# Results for crystals that contain iron: mean nearest-neighbour distance and density

This table holds calculated mean nearest-neighbour distance and density for 9 crystals that contain iron. The method was PET-OMat-S, run in UPET. Unlike the other columns, the mean atomic mass is fixed by the formula. It was not calculated.

| crystal | structure | mean nearest-neighbour distance (Å) | density (g/cm³) | mean atomic mass (u) |
|---|---|---|---|---|
| Mn2FeCo | Immm | 2.4281 | 8.35 | 56.16 |
| MnFePd6 | P4/mmm | 2.7436 | 10.45 | 93.66 |
| KLaTaFeO6 | F-43m | 2.1377 | 6.83 | 51.08 |
| Al2FeNi | Heusler | 2.4848 | 5.92 | 42.13 |
| MnFe3Co2Pd2 | P4mm | 2.5422 | 8.90 | 69.15 |
| CrFe2 | P-3m1 | 2.4324 | 7.97 | 54.56 |
| LuFeNiB2C | I-4m2 | 1.8535 | 8.38 | 53.86 |
| FeCo6Ni5 | P3m1 | 2.4649 | 8.96 | 58.58 |
| TiFeO3 | R3c | 1.9168 | 4.63 | 30.34 |

Crystals with a higher density mostly have a higher mean atomic mass as well. LuFeNiB2C and Mn2FeCo break the tendency. With 8.38 g/cm³, the density of LuFeNiB2C is higher than the 8.35 g/cm³ of Mn2FeCo. Its mean atomic mass, 53.86 u, is lower than the 56.16 u of Mn2FeCo.

Averaged over the 3 crystals that contain manganese, the density is 9.23 g/cm³. Averaged over the others, it is 7.12 g/cm³. The density is highest for MnFePd6 and lowest for TiFeO3. The values are 10.45 g/cm³ and 4.63 g/cm³.